Debye temperature, band gap and bulk modulus in a set of crystals that contain aluminium

Below are the Debye temperature, band gap and bulk modulus of 10 crystals that contain aluminium. All values were calculated with PBEsol in the unnamed code.

| crystal | structure | elastic Debye temperature (K) | band gap (eV) | bulk modulus (GPa) |
|---|---|---|---|---|
| ThAl4Co | Cmcm | 414 | 0.0 | 108.05 |
| AlCuPd2 | Pmma | 371 | 0.0 | 179.46 |
| AlRuWC | P-6m2 | 442 | 0.0 | 259.69 |
| Al2NiAg | Heusler | 353 | 0.0 | 141.91 |
| Al3NiRhRu | P4mm | 551 | 0.0 | 198.98 |
| AlGa2Sb3 | I-4m2 | 264 | 0.4 | 52.47 |
| Al3GaInAs5 | R3m | 331 | 0.5 | 67.60 |
| AlGaI6O18 | P3 | 280 | 3.1 | 39.94 |
| AlN | rock salt | 1206 | 4.5 | 263.16 |
| LiAlO2 | R-3m | 923 | 6.4 | 147.50 |

AlRuWC and AlN have nearly the same bulk modulus (259.69 GPa and 263.16 GPa) but clearly different band gaps (0.0 eV and 4.5 eV). No clear connection between the bulk modulus and the band gap can be seen in this table.